# Band gap and ionisation energy in films that contain antimony, computed values

Here you find calculated band gap and ionisation energy for 7 films that contain antimony. The method is HSE06, and the program is VASP 6.6.1. We did not relax the structures with the same method. The relaxation was done before, with PBEsol.

\begin{tabular}{lrrrr}
\hline
crystal & crystal structure & film & band gap (eV) & ionisation energy (eV) \\
\hline
Na2BiSbS4(11-20) & – & 8 Å, Sb at the surface & 2.4 & 5.3 \\
Al5SbAs4(100) & I-4m2 & 4.1 Å & 2.1 & 5.5 \\
Ga3SbAsP(010) & Imm2 & 4.1 Å & 1.6 & 5.2 \\
InSb(11-20) & wurtzite & 9.2 Å & 1.6 & 5.1 \\
Al3GaSb4(11-20) & R3m & 10.9 Å & 1.0 & 5.2 \\
CaAgSb(010) & Pnma & 6.8 Å & 0.9 & 4.4 \\
Ga3Sb2As(100) & I-4m2 & 6.3 Å & 0.5 & 5.0 \\
\hline
\end{tabular}

Ga3Sb2As(100) has the smallest band gap of all entries. Na2BiSbS4(11-20) has the largest band gap. As a rule, a larger band gap comes with a higher ionisation energy. There may be exceptions.

Compare InSb(11-20) (band gap 1.6 eV, ionisation energy 5.1 eV) with Al3GaSb4(11-20) (band gap 1.0 eV, ionisation energy 5.2 eV). InSb(11-20) has the larger band gap, yet the lower ionisation energy. Take the 3 crystals that contain gallium. On average, their band gap is 1.0 eV. The other crystals average 1.8 eV.